Using the unnamed code at the r2SCAN level, we calculated the density, mean nearest-neighbour distance and lattice parameter c of 7 crystals of space group I4/mcm. The values are listed below.

\begin{tabular}{lrrr}
\hline
crystal & density (g/cm³) & mean nearest-neighbour distance (Å) & c (Å) \\
\hline
CaTiS3 & 3.03 & 2.50 & 9.785 \\
SrPbO3 & 7.71 & 2.25 & 8.621 \\
SrSnO3 & 6.38 & 2.16 & 8.225 \\
SrTaO3 & 8.04 & 2.16 & 8.078 \\
SrRuO3 & 6.48 & 2.10 & 7.973 \\
SrTiO3 & 5.11 & 2.10 & 7.827 \\
CaTiO3 & 4.04 & 2.04 & 7.778 \\
\hline
\end{tabular}

If the crystals are compared in pairs, the one with the larger lattice parameter c usually also has the larger mean nearest-neighbour distance. CaTiS3 has the largest mean nearest-neighbour distance in the table, at 2.50 Å, whereas the smallest mean nearest-neighbour distance belongs to CaTiO3, at 2.04 Å.